**Calculated band gaps for crystals of three elements**

I ran WC calculations in GPAW for 12 crystals of three elements and collected their band gaps in the table below. Structure relaxation was done earlier, with PBE. The mean atomic mass column comes straight from the formula, not from the calculations.

```
crystal   structure  band gap (eV)  mean atomic mass (u)
TaAsP        P4/mmm           0.00                  95.6
GeSn2Se3      P-3m1           0.00                  91.2
GaIn2As3         Cm           0.00                  87.4
ZrHfN2       P4/mmm           0.00                  74.4
AlInAs2         R3m           0.25                  72.9
KLuS2          R-3m           2.24                  69.5
ZrHf3O8         P-1           4.35                  62.9
PbTiO3         P4mm           1.87                  60.6
TaSiC2       P6_3mc           0.00                  58.3
Si3Ge3N8         Pm           3.05                  29.6
MgGeO3         C2/m           2.54                  29.0
SiGeO4         P2_1           4.02                  27.5
```

As a rule in this table, a higher mean atomic mass goes together with a smaller band gap. I note AlInAs2 against TaSiC2 as an exception: the mean atomic mass is 72.9 u vs. 58.3 u, so the mean atomic mass of AlInAs2 is higher, while its band gap, 0.25 eV, is larger than the 0.00 eV I get for TaSiC2. I split the table: the 4 crystals that contain oxygen average 3.19 eV in band gap, the remaining ones 0.69 eV.